## Table of band gaps for crystals that contain oxygen

We calculated the band gaps of 10 crystals that contain oxygen. The method was r2SCAN, and the program was GPAW. The results are in the table. No calculation was needed for the mean atomic mass. The formula fixed it.

| crystal | structure | mean atomic mass (u) | band gap (eV) |
|---|---|---|---|
| PbO | CsCl type | 111.60 | 0.00 |
| Ba2ScBiO6 | Fm-3m | 62.46 | 2.41 |
| Ni2PbO3 | Cmmm | 62.10 | 0.00 |
| Ba3Zr2HfO9 | Cmmm | 61.13 | 3.82 |
| TiTaSn2O6 | Pmm2 | 56.22 | 0.00 |
| Ba2TiSi2O8 | P4bm | 38.98 | 4.41 |
| Si3SnO8 | Immm | 27.58 | 4.60 |
| SiGeO4 | Pc | 27.45 | 5.13 |
| Sc2Ti2O7 | C2/m | 27.06 | 4.18 |
| Si3CO8 | Fmm2 | 18.69 | 6.05 |

Mean atomic mass and band gap tended to move in opposite directions. A higher mean atomic mass usually came with a smaller band gap. Compare Ba2ScBiO6 with TiTaSn2O6. The mean atomic mass of Ba2ScBiO6 was 62.46 u, that of TiTaSn2O6 was 56.22 u. The band gap came to 2.41 eV and 0.00 eV. So the band gap of Ba2ScBiO6 was larger, against the tendency. Among the crystals that contain silicon, 4 in all, the band gap averaged 5.05 eV. The remaining crystals averaged 1.73 eV. Compare Ni2PbO3 with Ba3Zr2HfO9. Their mean atomic mass values were close, 62.10 u and 61.13 u. Their band gap values, 0.00 eV and 3.82 eV, were clearly apart.